### Table of mean nearest-neighbour distance, interlayer binding energy and layer spacing for sheets that contain sulfur

The table lists mean nearest-neighbour distance, interlayer binding energy and layer spacing for 12 sheets that contain sulfur, calculated with r2SCAN+D3(BJ) in VASP 6.6.1.

| crystal | form | mean nearest-neighbour distance (Å) | binding energy of the two layers (J/m²) | layer spacing (Å) |
|---|---|---|---|---|
| Bi2S3 | parallel, S over S | 2.7720 | 0.17 | 10.2099 |
| In2SeS | parallel, S over a hollow | 2.5834 | 0.25 | 8.3187 |
| GaInSeS | parallel, Se over a hollow | 2.4908 | 0.25 | 8.1328 |
| TaS2 | parallel, S over a hollow | 2.4678 | 0.42 | 6.1202 |
| Bi2Te2S | turned 180°, Te over Te | 3.0146 | 0.18 | 11.0772 |
| WTeS | parallel, S over Te | 2.5224 | 0.31 | 7.2332 |
| GaS | turned 180°, S over Ga | 2.3265 | 0.26 | 7.7968 |
| GaInS2 | turned 180°, S over In | 2.4286 | 0.26 | 8.0574 |
| SnSeS | parallel, Se over Sn | 2.6263 | 0.26 | 6.2047 |
| MoTeS | parallel, Te over Mo | 2.5197 | 0.43 | 6.6687 |
| SnS2 | parallel, S over Sn | 2.5666 | 0.26 | 6.0347 |
| SnTeS | parallel, Te over Te | 2.7287 | 0.31 | 6.3477 |

The largest layer spacing belongs to Bi2Te2S (11.0772 Å), the smallest to SnS2 (6.0347 Å). A higher interlayer binding energy mostly goes with a smaller layer spacing. One case against the tendency is MoTeS versus SnS2: interlayer binding energy 0.43 J/m² against 0.26 J/m², but layer spacing 6.6687 Å against 6.0347 Å, so the layer spacing of MoTeS is larger. In a further exception, the interlayer binding energy of WTeS is higher than that of SnSeS, 0.31 J/m² against 0.26 J/m², while its layer spacing is larger, 7.2332 Å against 6.2047 Å. Mean layer spacing: 6.1957 Å for the 3 crystals that contain tin, 8.1794 Å for the others.